Calculated band gaps of crystals that contain potassium

For this exercise I calculated the band gaps of 12 crystals that contain potassium with r2SCANh, running VASP, and collected the results in the table below. I took crystal structures that had already been relaxed with r2SCAN. Unlike the other columns, the mean atomic mass needs no calculation beyond the formula.

```
crystal,band gap (eV),mean atomic mass (u)
RbKInCuCl6 (F-43m),0.899,51.56
KCdP (P4/nmm),1.485,60.83
RbKInAgCl6 (F-43m),2.274,56.00
KLaTi2O6 (P4/mmm),3.051,36.97
KInP2S7 (C2),3.190,40.03
K3AsS4 (I-42m),3.302,40.06
KNbO3 (R3m),3.513,36.00
KHf2BiO6 (I-42m),3.533,70.11
RbKLiInCl6 (F-43m),4.383,45.90
KScHf2O6 (I-42m),4.548,53.70
RbKNaInCl6 (F-43m),4.613,47.51
KLaHf2O6 (I-42m),5.438,63.10
```

Of all entries, KLaHf2O6 has the largest band gap, at 5.438 eV, and RbKInCuCl6 the smallest, at 0.899 eV. Sorting the table by mean atomic mass does not bring the band gap values into any recognizable order. Averaged over the 3 crystals that contain hafnium, the band gap is 4.506 eV, against 2.968 eV for the rest.